This table summarizes calculated values of mean nearest-neighbour distance, band gap and maximum zone-centre phonon frequency without LO shift for 10 crystals of three elements. Each value comes from PBE, as implemented in GPAW 26.7.0.

| crystal | mean nearest-neighbour distance (Å) | band gap (eV) | max. phonon at Γ, no LO shift (cm⁻¹) |
|---|---|---|---|
| Y2ZnRh (P4/mmm) | 3.01 | 0.00 | 179 |
| BaLiAs (P-6m2) | 2.92 | 0.60 | 344 |
| NaCuHg (P-6m2) | 2.85 | 0.00 | 152 |
| MnAuSn (half-Heusler) | 2.76 | 0.00 | 154 |
| Ga3InSb4 (Pmm2) | 2.71 | 0.00 | 205 |
| LiGaTe2 (I-42d) | 2.69 | 1.63 | 304 |
| GeSnS2 (Cm) | 2.61 | 0.29 | 237 |
| Al2NiRh (P4/mmm) | 2.54 | 0.00 | 384 |
| NaFeN (P6_3mc) | 2.07 | 0.31 | 674 |
| TiGe2O6 (C222) | 1.77 | 3.84 | 990 |

On the whole, the maximum zone-centre phonon frequency without LO shift is higher where the band gap is larger, although the trend is not strict. Among the departures from this tendency is GeSnS2. Its band gap of 0.29 eV exceeds the 0.00 eV of Al2NiRh, whereas its maximum zone-centre phonon frequency without LO shift (237 cm⁻¹) is lower than the 384 cm⁻¹ found for Al2NiRh.